We calculate the band gaps of 9 crystals of two elements with PBEsol, running PySCF, and collect the results in this table. We take the crystal structures from relaxations carried out with HSE06. The mean atomic mass column needs only the formula of each crystal, not a calculation.

```json
[
  {"crystal": "ScN", "structure": "rock salt", "mean atomic mass (u)": 29.48, "band gap (eV)": 0.0},
  {"crystal": "GeTe", "structure": "R3m", "mean atomic mass (u)": 100.11, "band gap (eV)": 0.5},
  {"crystal": "CdTe", "structure": "wurtzite", "mean atomic mass (u)": 120.00, "band gap (eV)": 0.6},
  {"crystal": "ZnTe", "structure": "wurtzite", "mean atomic mass (u)": 96.49, "band gap (eV)": 1.0},
  {"crystal": "SnO2", "structure": "P4_2/nmc", "mean atomic mass (u)": 50.24, "band gap (eV)": 1.1},
  {"crystal": "SiN", "structure": "Pnnm", "mean atomic mass (u)": 21.05, "band gap (eV)": 1.5},
  {"crystal": "CN", "structure": "Pnnm", "mean atomic mass (u)": 13.01, "band gap (eV)": 4.0},
  {"crystal": "ZrO2", "structure": "P4_2/nmc", "mean atomic mass (u)": 41.07, "band gap (eV)": 4.0},
  {"crystal": "SiO2", "structure": "P4_12_12", "mean atomic mass (u)": 20.03, "band gap (eV)": 6.3}
]
```

A larger band gap generally goes with a lower mean atomic mass in this table. ZnTe breaks the pattern relative to ScN. Its band gap is larger (1.0 eV against 0.0 eV), while its mean atomic mass is higher (96.49 u against 29.48 u). The 3 crystals that contain oxygen have a mean band gap of 3.8 eV. The others average 1.3 eV. Measured band gaps are usually larger than those that PBEsol gives.